## Crystals of space group Pm-3m: elastic constant C12, density and elastic constant C11

We calculated the elastic constant C12, density and elastic constant C11 of 10 crystals of space group Pm-3m. The method was MACE-MPA-0, and the program was MACE 0.3.16.

| crystal | C12 (GPa) | density (g/cm³) | C11 (GPa) |
|---|---|---|---|
| Sr3SiO | 22.48 | 4.0 | 90.24 |
| Sc3InC | 51.63 | 4.6 | 195.68 |
| Ba3PbS4 | 18.69 | 4.8 | 91.96 |
| Te | 25.84 | 6.5 | 74.01 |
| TaV3C4 | 148.37 | 8.2 | 674.58 |
| GdNi3B | 77.83 | 8.7 | 240.32 |
| CdNi3C | 123.78 | 8.7 | 275.36 |
| Lu3MgO | 66.52 | 8.7 | 109.30 |
| TaMo3C4 | 208.83 | 10.0 | 662.02 |
| Ni3HgC | 131.14 | 11.2 | 270.42 |

Of all crystals listed, Ni3HgC has the highest density (11.2 g/cm³). Sr3SiO has the lowest density (4.0 g/cm³). In this table, density and elastic constant C12 mostly rise together. A few crystals may depart from this.

GdNi3B and TaV3C4 run against this trend. GdNi3B has the higher density (8.7 g/cm³ against 8.2 g/cm³). Yet its elastic constant C12 is lower, at 77.83 GPa against 148.37 GPa. Splitting the table helps here. The 3 crystals that contain nickel average 9.5 g/cm³ in density, and the rest average 6.7 g/cm³.